### Table of mean nearest-neighbour distance, elastic constant C12 and elastic constant C11, crystals of space group R3 that contain oxygen

The table lists mean nearest-neighbour distance, elastic constant C12 and elastic constant C11 for 13 crystals of space group R3 that contain oxygen. All values were calculated with MACE-MPA-0 in MACE.

```
crystal    mean nearest-neighbour distance (Å)  C12 (GPa)  C11 (GPa)
LuY3O6                                  2.2262     126.94      251.2
La5AlO9                                 2.1727      93.38      153.6
GaFeBi2O6                               2.0454     108.82      211.3
TiRu2BiO6                               2.0402     163.07      220.4
Li2TaSbO6                               1.9885      39.40      227.5
Zn3TeO6                                 1.9868     141.26      246.7
Mg2NbGeO6                               1.9741     107.22      249.0
TiAl2BiO6                               1.9636     140.88      289.6
Ti2AlCuO6                               1.9135     176.47      333.6
LuAl3O6                                 1.9128     161.15      368.8
Li2TiWO6                                1.9069      54.02      195.3
Cu2SiGeO6                               1.8639     172.13      312.0
Cu3PO4F3                                1.7392      18.66       44.1
```

Ti2AlCuO6 has the highest elastic constant C12 in the table, 176.47 GPa. The lowest elastic constant C12 belongs to Cu3PO4F3, with 18.66 GPa. Crystals with a higher elastic constant C11 mostly have a higher elastic constant C12 as well.

LuY3O6 does not follow this. Its elastic constant C11 is higher than that of TiRu2BiO6, 251.2 GPa against 220.4 GPa. Yet its elastic constant C12 is lower: 126.94 GPa against 163.07 GPa. Li2TaSbO6 and La5AlO9 likewise do not follow the tendency. For Li2TaSbO6, the elastic constant C11 is 227.5 GPa. For La5AlO9, it is 153.6 GPa. The elastic constant C12 is 39.40 GPa for Li2TaSbO6 and 93.38 GPa for La5AlO9. So Li2TaSbO6 has the higher elastic constant C11, but its elastic constant C12 is lower.